## Calculated maximum atomic spin moments of crystals of space group P-3m1

Calculations with HSE06 in the unnamed plane-wave code provide the maximum atomic spin moments of 10 crystals of space group P-3m1, which are set out in the table below. The crystal structures used in these calculations had previously been relaxed with rVV10. The mean atomic mass requires no calculation, since it is fixed by the chemical formula alone.

| crystal | mean atomic mass (u) | max. spin moment of an atom (μB) |
|---|---|---|
| FeH2O2 | 17.97 | 3.53 |
| CrS2 | 38.71 | 2.70 |
| MnGa2S4 | 46.09 | 4.53 |
| Ga2CoS4 | 46.66 | 1.27 |
| V3Se2S4 | 48.78 | 1.37 |
| VSe2 | 69.63 | 1.53 |
| CrSe2 | 69.98 | 2.93 |
| ReSnSe2S2 | 87.83 | 2.37 |
| VCrTe4 | 102.22 | 3.32 |
| CrTe2 | 102.40 | 3.21 |

In this table, the maximum atomic spin moment and the mean atomic mass do not appear to be related in any clear way. Each step down the group in the series CrS2 2.70 μB, CrSe2 2.93 μB, CrTe2 3.21 μB brings an increase in the maximum atomic spin moment. The largest maximum atomic spin moment in the table is found for MnGa2S4, namely 4.53 μB, and the smallest for Ga2CoS4, namely 1.27 μB.